# Calculated band gap and elastic constant C12 for crystals that contain bismuth

Below, band gap and elastic constant C12 for 7 crystals that contain bismuth. All of it was calculated in SIESTA at the AM05 level.

\begin{tabular}{lrrr}
\hline
crystal & structure & band gap (eV) & C12 (GPa) \\
\hline
LiBiCl6 & R-3 & 0.223 & 9.9 \\
BBiO4 & I-4 & 0.976 & 11.4 \\
YBi & rock salt & 0.000 & 16.9 \\
BaMg2Bi2 & P-3m1 & 0.583 & 20.9 \\
LiBiF6 & R-3 & 2.176 & 23.2 \\
MgSn2Bi2 & R-3m & 0.000 & 31.2 \\
Bi2SeO2 & I4/mmm & 0.363 & 73.8 \\
\hline
\end{tabular}

Looking at elastic constant C12, the range runs from 9.9 GPa for LiBiCl6 up to 73.8 GPa for Bi2SeO2. Sorting by band gap does not put the elastic constant C12 in any recognisable order.